Point defects in crystals that contain molybdenum: calculated distance to the site's neighbours and change in volume per atom

This table summarises the distance to the site's neighbours and change in volume per atom of 14 point defects in crystals that contain molybdenum. Each value comes from a PET-OMat-S+D3(BJ) calculation run in UPET.

| crystal | crystal structure | defect | mean distance to neighbours (Å) | change in volume (%) |
|---|---|---|---|---|
| Mo4Te2SeS5 | P3m1 | 25% Bi | 2.7117 | 6.89 |
| MoS2 | R3m | Bi-doped, cell of 36 atoms | 2.6915 | 3.29 |
| WMoSe2S2 | P3m1 | 25% Sb | 2.8586 | 1.95 |
| WMoTe2S2 | P3m1 | 8.33% Br | 2.6799 | 1.19 |
| W2Mo2Se5S3 | P3m1 | Sc-doped, cell of 36 atoms | 2.6016 | 0.78 |
| WMoTe2Se2 | P3m1 | Bi-doped, cell of 24 atoms | 2.8646 | 0.18 |
| Mo4TeSe5S2 | P3m1 | 20% Cl | 2.5896 | 0.13 |
| MoSe2 | P6_3/mmc | Ta-doped, −2% biaxial strain in the (0001) plane, cell of 24 atoms | 2.5516 | 0.07 |
| WMoS4 | P-6m2 | Nb-doped, +2% biaxial strain in the (0001) plane, cell of 24 atoms | 2.4533 | −0.45 |
| WMo2Se3S3 | Cm | As-doped, cell of 27 atoms | 2.5675 | −0.59 |
| W2Mo2TeS7 | P3m1 | N-doped, cell of 36 atoms | 2.0352 | −0.79 |
| WMoSe3S | P3m1 | P-doped, cell of 24 atoms | 2.4577 | −1.01 |
| WMoSe4 | P-6m2 | 25% Cl | 2.5677 | −1.08 |
| Mo2TeS3 | Cm | Se-doped, cell of 24 atoms | 2.5322 | −1.26 |

The largest change in volume per atom in the table belongs to Mo4Te2SeS5 with 25% Bi, at 6.89 %, and the smallest to Se-doped Mo2TeS3, at −1.26 %. As a rule, though not in every case, the change in volume per atom is larger where the distance to the site's neighbours is larger.

WMoSe4 with 25% Cl and Nb-doped WMoS4 go against this tendency. WMoSe4 with 25% Cl has the larger distance to the site's neighbours (2.5677 Å against 2.4533 Å), yet its change in volume per atom is smaller (−1.08 % against −0.45 %). Mo4Te2SeS5 with 25% Bi and Bi-doped MoS2 have almost the same distance to the site's neighbours (2.7117 Å and 2.6915 Å) but clearly different values of change in volume per atom (6.89 % and 3.29 %).